Films that contain tin compared by electron affinity and band gap

Collected here are 8 films that contain tin together with their electron affinity and band gap, as calculated in VASP with PBEsol. Before these calculations, the structures were relaxed with PBE, which is not the method used for the values themselves.

```
crystal         crystal structure             film  electron affinity (eV)  band gap (eV)
Mg2Sn(111)           antifluorite            3.9 Å                     3.4            0.3
MgSnPb4S6(110)               P2/m            3.6 Å                     3.6            0.2
Si2Sn(010)                   Imm2  6.2 Å, H-capped                     3.8            1.0
GeSn2C(11-20)                P3m1            7.9 Å                     4.2            0.3
Cs2SnI6(111)                Fm-3m           20.9 Å                     5.4            0.4
HfSnO4(100)               P-42_1m            4.8 Å                     5.6            2.2
SnSiO4(110)              I4_1/amd           11.6 Å                     6.2            1.7
SnO2(100)                  rutile            9.7 Å                     6.6            1.4
```

On the whole, the band gap is larger where the electron affinity is larger, although the rule is not strict. Not every pair fits, however. Compared with HfSnO4(100), SnO2(100) has the larger electron affinity, 6.6 eV against 5.6 eV, and still its band gap of 1.4 eV is smaller than the 2.2 eV of HfSnO4(100). The mean band gap is 1.8 eV for the 3 crystals that contain oxygen and 0.4 eV for those that do not. The band gap ranges from 0.2 eV for MgSnPb4S6(110) up to 2.2 eV for HfSnO4(100).